We run VASP 6.6.1 with G0W0@PBE on 15 crystals that contain gallium and report their calculated band gaps in the table. Before these calculations, we relax the crystal structures with r2SCAN. We derive the mean atomic mass from the formula, not from the calculations.

```
crystal	mean atomic mass (u)	band gap (eV)
GaTlS2 (I4/mcm)	85	1.4
Ga3Sb2P (Imm2)	81	0.8
GaIn3As2P2 (Pmm2)	78	0.7
Ga4SbAs2P (P-42m)	73	0.8
Al2Ga3InAs6 (P3m1)	69	1.0
GaAl3As4 (Amm2)	56	1.9
Al2Ga2As3P (P-4m2)	56	1.7
Al5GaSbAs3P2 (Cm)	51	1.6
AlGa2InP4 (Cm)	51	2.0
Sr2GaSbO6 (Fm-3m)	46	2.7
HfGa2MoO8 (Cm)	45	3.4
YGa5N6 (P-3m1)	43	1.2
AlGaCu2O4 (P-3m1)	36	2.5
Al3GaP4 (P-43m)	34	2.2
GaF3 (R-3c)	32	9.1
```

Crystals with a higher mean atomic mass mostly have a smaller band gap. One exception involves GaAl3As4 and YGa5N6. The mean atomic mass of GaAl3As4 is higher (56 u against 43 u), but its band gap is larger (1.9 eV against 1.2 eV). Of all entries, GaF3 has the largest band gap, at 9.1 eV, and GaIn3As2P2 has the smallest, at 0.7 eV.